The numbers below are calculated, not measured. They give band gaps for 14 crystals that contain thallium, from LDA runs in Quantum ESPRESSO. The structures were relaxed with rev-vdW-DF2 before these calculations. The mean atomic mass column comes straight from the formula, not from the calculations.

| crystal | mean atomic mass (u) | band gap (eV) |
|---|---|---|
| TlAuO2 (P4mm) | 108 | 0.000 |
| CaTl2C2 (P-3m1) | 95 | 0.000 |
| Tl2ICl (Amm2) | 143 | 1.402 |
| Al2InTlBr8 (P-1) | 84 | 2.178 |
| AlTlBr4 (C2/m) | 92 | 2.391 |
| TlF (Pbcm) | 112 | 2.770 |
| TlI (Cmcm) | 166 | 1.870 |
| Tl2NCl (Pmn2_1) | 115 | 0.581 |
| MgTl2C2 (P-3m1) | 91 | 0.000 |
| Ti2Tl2AsPSe10 (Cm) | 88 | 0.498 |
| Tl2PbC2 (P-3m1) | 128 | 0.000 |
| Tl4GeC2 (R3m) | 131 | 0.000 |
| Tl2HgC2 (P-3m1) | 127 | 0.000 |
| TlF (P4/nmm) | 112 | 2.745 |

Mean atomic mass and band gap don't seem related here. Neither one tells you much about the other. Group the crystals by whether they contain carbon. The 5 that do have a mean band gap of 0.000 eV. The others come to 1.604 eV. A similar mean atomic mass doesn't mean a similar band gap. AlTlBr4 has 92 u and MgTl2C2 has 91 u, yet their band gaps are 2.391 eV and 0.000 eV.